The table below lists the maximum atomic spin moment and maximum shift of a host atom of 14 point defects in crystals that contain nickel, calculated with PBE in VASP.

| crystal | crystal structure | defect | max. spin moment of an atom (μB) | max. shift of a host atom (Å) |
|---|---|---|---|---|
| MnNi3 | Cu3Au type | Mn vacancy, cell of 31 atoms | 3.30 | 0.04 |
| Li2MnNiO4 | I-4m2 | Ni-on-Mn antisite, cell of 32 atoms | 3.25 | 0.08 |
| NiN2O6 | Pa-3 | O vacancy, cell of 35 atoms | 1.58 | 0.15 |
| InNi2SbO6 | R3 | Sb-on-Ni antisite (site 2 of 2), cell of 40 atoms | 1.53 | 0.24 |
| Ni2SiO4 | spinel | Si-on-Ni antisite, cell of 28 atoms | 1.50 | 0.32 |
| Zn2Ni3O8 | P6_3mc | Ni-on-Zn antisite (6-fold site), cell of 26 atoms | 1.08 | 0.11 |
| Ni2Pd | CdI2 type | Pd vacancy, cell of 26 atoms | 0.81 | 0.06 |
| Ni2Pt | CdI2 type | Pt-on-Ni antisite, cell of 27 atoms | 0.78 | 0.09 |
| V6Ni16Si7 | Fm-3m | Ni-on-Si antisite (site 2 of 2), cell of 29 atoms | 0.78 | 0.05 |
| NaNiO2 | C2/m | Na vacancy, cell of 35 atoms | 0.72 | 0.23 |
| Ni | fcc | Ni interstitial, cell of 28 atoms | 0.68 | 0.33 |
| Ni23B6 | Fm-3m | B vacancy, cell of 28 atoms | 0.51 | 0.03 |
| Al3CoNi2 | Cmmm | Ni vacancy, cell of 23 atoms | 0.29 | 0.08 |
| Fe2NiPdSb12 | P-1 | Ni-on-Fe antisite (site 1 of 2), cell of 32 atoms | 0.03 | 0.07 |

In this table, the maximum shift of a host atom and the maximum atomic spin moment show no clear relationship. The mean maximum shift of a host atom is 0.19 Å among the 6 crystals that contain oxygen and 0.09 Å among the rest. Of the crystals listed, the Ni interstitial in Ni has the largest maximum shift of a host atom (0.33 Å) and the B vacancy in Ni23B6 the smallest (0.03 Å).